For 10 crystals of the CsCl type, the table gives the Fermi velocity and mean nearest-neighbour distance as calculated with RPBE in SIESTA.

| crystal | mean Fermi velocity (×10⁵ m/s) | mean nearest-neighbour distance (Å) |
|---|---|---|
| AlCu | 9.18 | 2.62 |
| SrCd | 6.07 | 3.50 |
| TiRu | 6.37 | 2.69 |
| FePt | 3.04 | 2.67 |
| CoPt | 2.38 | 2.64 |
| NbCu | 3.88 | 2.73 |
| NiSi | 6.77 | 2.48 |
| ScCu | 4.65 | 2.84 |
| HfCu | 2.44 | 2.83 |
| ScAl | 4.60 | 2.95 |

No clear relation between Fermi velocity and mean nearest-neighbour distance appears in these data. Among these crystals, SrCd has the largest mean nearest-neighbour distance, at 3.50 Å, and NiSi the smallest mean nearest-neighbour distance, at 2.48 Å.